### Change in volume per atom and distance to the site's neighbours calculated for point defects in crystals that contain selenium

The table below lists the change in volume per atom and distance to the site's neighbours of 7 point defects in crystals that contain selenium, all calculated with r2SCAN+D3(BJ) in the unnamed plane-wave code.

```
crystal	crystal structure	defect	change in volume (%)	mean distance to neighbours (Å)
WSe2	P6_3/mmc	C-doped, cell of 24 atoms	-0.826	2.0210
Ga3InTeSe3	P3m1	Sb-doped, cell of 32 atoms	0.165	2.5949
ZrSn3Se8	P2/m	Al-doped, cell of 36 atoms	-2.364	2.5976
TiMoSe2S2	P3m1	Br-doped, cell of 24 atoms	1.499	2.6360
AlSe	P6_3mc	Br-doped, cell of 48 atoms	-0.222	2.6459
Zr2Sn2SeS7	P3m1	14.3% Br	0.898	2.7871
MoSe2	P6_3/mmc	25% La	8.971	2.9215
```

- The largest distance to the site's neighbours in the table was found for MoSe2 with 25% La (2.9215 Å), the smallest distance to the site's neighbours for C-doped WSe2 (2.0210 Å).
- The change in volume per atom and the distance to the site's neighbours mostly rose together: crystals with a larger change in volume per atom generally showed a larger distance to the site's neighbours.
- Against this tendency, C-doped WSe2 had a larger change in volume per atom than Al-doped ZrSn3Se8 (−0.826 % against −2.364 %) but a distance to the site's neighbours that was smaller (2.0210 Å against 2.5976 Å).